Listed below are 13 films with (11-20) faces together with their minimum direct gap, electron affinity and ionisation energy, each obtained from an LDA calculation in CP2K 2026.2. Prior to these calculations, all structures had been relaxed using PBEsol.

```
crystal            crystal structure             film  minimum direct gap (eV)  electron affinity (eV)  ionisation energy (eV)
AlIn4Sb2P3(11-20)                R3m            6.4 Å                    0.450                    4.83                     5.2
Al3In2As5(11-20)                 R3m            6.2 Å                    0.483                    4.91                     5.3
ZnGeN2(11-20)                    R3m            6.4 Å                    0.759                    5.23                     6.0
InTlS2(11-20)                   R-3m            7.7 Å                    0.828                    4.83                     5.7
ZrSiC2(11-20)                    R3m            9.9 Å                    0.835                    3.14                     3.9
NaBiTe2(11-20)                   R3m            7.9 Å                    0.873                    4.26                     5.1
ZnCdO2(11-20)                   P3m1            6.8 Å                    0.893                    5.33                     6.2
B2PN(11-20)                     P3m1            5.8 Å                    1.042                    4.69                     5.5
InBP2(11-20)                     R3m            3.6 Å                    1.170                    4.42                     5.6
AlGa2InSb4(11-20)               P3m1            8.8 Å                    1.183                    4.07                     5.0
SiGe3Sn2(11-20)                 P3m1  8.4 Å, H-capped                    1.240                    3.44                     4.4
AlInP2(11-20)                   P3m1            6.0 Å                    1.310                    4.69                     5.8
PbSbAsO6(11-20)                 P312            7.7 Å                    2.352                    5.10                     7.5
```

The electron affinity ranges from 3.14 eV for ZrSiC2(11-20) up to 5.33 eV for ZnCdO2(11-20). Crystals with a larger electron affinity tend, on the whole, to have a higher ionisation energy as well. Al3In2As5(11-20) and AlInP2(11-20) illustrate an exception: the electron affinity of Al3In2As5(11-20) (4.91 eV) is larger than that of AlInP2(11-20) (4.69 eV), but the ionisation energy of Al3In2As5(11-20) (5.3 eV) is lower than that of AlInP2(11-20) (5.8 eV). Another exception is found in AlIn4Sb2P3(11-20) and InBP2(11-20). Although AlIn4Sb2P3(11-20) has the larger electron affinity, at 4.83 eV compared with 4.42 eV, its ionisation energy is lower, being 5.2 eV against 5.6 eV for InBP2(11-20).